The table below lists formation energy, maximum atomic spin moment and volume per atom for 11 crystals of space group P6_3/mmc, all calculated with PBE in VASP.

| crystal | formation energy (eV/atom) | max. spin moment of an atom (μB) | volume per atom (Å³) |
|---|---|---|---|
| TiMnRh6 | -0.37 | 2.9 | 13.98 |
| NaFeSn | 0.29 | 2.7 | 19.55 |
| Lu2FeCo3 | -0.26 | 2.2 | 14.89 |
| Ta2Fe3Pd | -0.15 | 1.7 | 13.89 |
| Co3Ir | 0.01 | 1.5 | 11.78 |
| TaFe2 | -0.20 | 1.3 | 12.94 |
| V2Ru3Sb4 | 0.06 | 1.2 | 18.90 |
| NbVZn4 | -0.04 | 1.1 | 14.67 |
| Hf9Cr4P | -0.21 | 0.0 | 18.46 |
| Zr9Mn3NiW | -0.11 | 0.0 | 18.96 |
| Ti2Ni3Pd3 | -0.51 | 0.0 | 13.52 |

The formation energy gives little guide to the maximum atomic spin moment here. The 4 crystals that contain iron have a mean maximum atomic spin moment of 2.0 μB. The others average 1.0 μB.